### Work function and density of states near the Fermi level of films with (100) faces

Calculated values of work function and density of states near the Fermi level are given for 16 films with (100) faces. The calculations used PBE in GPAW 26.7.0. Before the calculations, the structures were relaxed using PBEsol.

| crystal | crystal structure | film | work function (eV) | DOS within 0.2 eV of the Fermi level (states/eV per atom) |
|---|---|---|---|---|
| BaPd2As2(100) | I4/mmm | 6.7 Å | 3.67 | 0.543 |
| HfTiSi2(100) | Pmn2_1 | 7.4 Å | 3.76 | 0.593 |
| Co2C(100) | Pnnm | 10.7 Å | 4.67 | 1.182 |
| Ca3Hg2(100) | P4/mbm | 16.7 Å | 2.98 | 0.711 |
| Li4Mg(100) | C2/m | 6.8 Å | 3.08 | 0.566 |
| InCo2Sb(100) | C2/m | 18.1 Å | 3.99 | 0.882 |
| CaLi2(100) | I4/mmm | 17.1 Å | 2.90 | 0.821 |
| Nb2AsP(100) | Imm2 | 5.0 Å | 4.54 | 0.798 |
| IrO2(100) | rutile | 9.0 Å | 6.33 | 0.707 |
| TiSi(100) | Pnma | 12.9 Å | 2.89 | 0.533 |
| RhTe2(100) | Pnnm | 10.8 Å | 4.56 | 0.807 |
| LaCu2Si2(100) | I4/mmm | 6.2 Å | 3.90 | 0.534 |
| ZrHfC2(100) | P4/nmm | 9.8 Å | 3.38 | 0.352 |
| Pd2SiGe(100) | Pmn2_1 | 5.2 Å | 4.59 | 0.383 |
| FeCo(100) | Cmmm | 5.6 Å | 3.43 | 1.142 |
| NiSi(100) | Pnma | 5.1 Å | 4.91 | 0.739 |

The largest work function belongs to IrO2(100) and the smallest work function to TiSi(100). The data show no evident relation between the density of states near the Fermi level and the work function. A similar density of states near the Fermi level does not mean a similar work function. For CaLi2(100) and RhTe2(100) the density of states near the Fermi level is 0.821 states/eV per atom and 0.807 states/eV per atom, but the work function is 2.90 eV and 4.56 eV.